A table of crystals of space group Cmcm with their mean nearest-neighbour distance and density

This table holds calculated mean nearest-neighbour distance and density for 11 crystals of space group Cmcm. The method was SevenNet-l3i5, run in SevenNet. Mean atomic mass comes from the chemical formula alone. No calculation was needed for it.

| crystal | mean nearest-neighbour distance (Å) | mean atomic mass (u) | density (g/cm³) |
|---|---|---|---|
| K2AgSb | 3.17 | 77.0 | 3.620 |
| Ti2Pd3 | 2.65 | 83.0 | 8.710 |
| CsCu2Cl3 | 2.53 | 61.1 | 3.716 |
| Hf3Co2Ge3 | 2.52 | 108.9 | 11.144 |
| ZrHf2C3 | 2.33 | 80.7 | 10.487 |
| MgSn2O5 | 2.04 | 42.7 | 5.241 |
| MgV2O4 | 2.04 | 27.2 | 4.423 |
| Nb3N5 | 2.01 | 43.6 | 5.446 |
| NiB | 1.94 | 34.8 | 7.182 |
| WMoO6 | 1.85 | 47.0 | 5.341 |
| CuSeO4 | 1.73 | 34.4 | 4.510 |

The mean nearest-neighbour distance ranges from 1.73 Å for CuSeO4 to 3.17 Å for K2AgSb. On the whole, a crystal with a larger mean nearest-neighbour distance also has a higher mean atomic mass. This is a tendency, not a law. MgV2O4 is an exception. Its mean nearest-neighbour distance is larger than that of WMoO6 (2.04 Å against 1.85 Å). Yet its mean atomic mass is lower: 27.2 u against 47.0 u.